# Mean nearest-neighbour distance and net spin moment per atom of crystals that contain nickel

Using VASP with PBEsol, we calculated the mean nearest-neighbour distance and net spin moment per atom of 16 crystals that contain nickel. The table summarises these values. We should keep in mind that the mean atomic mass comes from the formula alone, not from the calculations.

```
crystal,mean atomic mass (u),mean nearest-neighbour distance (Å),net moment per atom (μB)
MgCr2NiO8 (C2/m),26,1.707,0.17
Mg2FeNiF8 (Immm),26,1.991,0.50
BaNi2N2O8 (R-3),32,1.588,0.00
Al6Co2Ni (P-31m),38,2.438,0.13
Mg3Mn2Ni (P4/mmm),40,2.703,1.06
CoNiPd2O4 (P2/m),49,1.913,0.11
FeCo2Ni (P-6m2),58,2.450,1.53
CoNi3 (Cmmm),59,2.437,0.88
CoNi2 (CdI2 type),59,2.439,0.98
AlFeNiRh (Pmmm),61,2.530,0.93
CoNiCuRu (F-43m),71,2.477,0.93
Mn6NiPt (P4/mmm),73,2.448,0.30
MnFeNi5Pt (P4/mmm),75,2.502,1.21
MnCoNi3Pd3 (P-4m2),76,2.578,1.06
V2NiPt5Si8 (Pm),85,2.393,0.06
FeNi2Pt (Pm),92,2.536,1.08
```

There is a general tendency for the net spin moment per atom to be larger in crystals whose mean nearest-neighbour distance is larger. Not every pair follows this. Although Mg3Mn2Ni has a larger mean nearest-neighbour distance than FeCo2Ni (2.703 Å against 2.450 Å), its net spin moment per atom is smaller (1.06 μB against 1.53 μB). Likewise, Al6Co2Ni and Mg2FeNiF8 do not follow the tendency. With 2.438 Å, the mean nearest-neighbour distance of Al6Co2Ni is larger than the 1.991 Å of Mg2FeNiF8, but its net spin moment per atom of 0.13 μB is smaller than the 0.50 μB found for Mg2FeNiF8. The 3 crystals that contain oxygen have a mean net spin moment per atom of 0.09 μB, while the others have a mean of 0.82 μB.